### Maximum atomic spin moments of crystals of space group Pmm2

For 19 crystals of space group Pmm2, the maximum atomic spin moments were calculated with LDA in Quantum ESPRESSO and are given in the table. The geometries used here come from an earlier relaxation with PBEsol. The mean atomic mass column is derived from the formula, not from the calculations.

```
crystal	mean atomic mass (u)	max. spin moment of an atom (μB)
InNi3Au3Sn	125.06	0.29
Ni6CuAu5	116.71	0.29
Mn2Co3Pt3	108.99	2.68
CrFePdPt	102.34	2.75
FeNi2Pt	92.08	2.93
MnNi2Pt	91.85	3.21
CoRhRu2	91.00	0.95
CrFeNiPt	90.40	2.29
TiAlAg6	90.26	0.00
Fe2Ni3Pd2Pt	86.96	3.07
CoCuRu2	81.15	1.29
Fe2Ni4PdPt	81.00	2.94
MnFe2Ni5Pd4	73.81	3.00
FeNi2Pd	69.91	2.99
Co6RhRu	69.70	1.69
Fe2Co2Ni3Pd	64.01	2.86
Hf2TiTaO8	59.48	0.44
MnCoNi6	58.25	2.75
Al8Co3NiCu3Pt	52.32	0.01
```

No clear trend links the maximum atomic spin moment to the mean atomic mass here. Among these crystals, the maximum atomic spin moment is largest for MnNi2Pt (3.21 μB) and smallest for TiAlAg6 (0.00 μB).